Overview of surface energy, density of states near the Fermi level and mean nearest-neighbour distance in films with (110) faces

The surface energy, density of states near the Fermi level and mean nearest-neighbour distance shown here for 7 films with (110) faces come from PBEsol calculations run in GPAW.

```
crystal        crystal structure    film  surface energy (J/m²)  DOS within 0.2 eV of the Fermi level (states/eV per atom)  mean nearest-neighbour distance (Å)
BaGe2(110)              I4_1/amd   5.0 Å                  0.544                                                      0.270                               2.7534
Li2ZnGe(110)               F-43m  10.8 Å                  0.762                                                      0.153                               2.5743
CoPtSiGe(110)               P4mm   4.6 Å                  1.065                                                      0.839                               2.3298
ScS(110)               rock salt   3.6 Å                  1.170                                                      1.011                               2.4373
HfTiN2(110)               P4/mmm   6.6 Å                  1.537                                                      0.414                               2.1240
Pd(110)                      fcc   9.6 Å                  1.986                                                      2.277                               2.6807
WSiGe(110)                  I4mm   4.6 Å                  2.158                                                      0.900                               2.5303
```

The highest density of states near the Fermi level in the table belongs to Pd(110) (2.277 states/eV per atom), the lowest to Li2ZnGe(110) (0.153 states/eV per atom). As a rule, a higher surface energy goes with a higher density of states near the Fermi level in this table, though not in every case. Against the tendency, Li2ZnGe(110) has a higher surface energy than BaGe2(110) (0.762 J/m² against 0.544 J/m²) and still a density of states near the Fermi level that is lower, 0.153 states/eV per atom against 0.270 states/eV per atom. Averaged over the 4 crystals that contain germanium, the density of states near the Fermi level is 0.540 states/eV per atom. For the rest it is 1.234 states/eV per atom.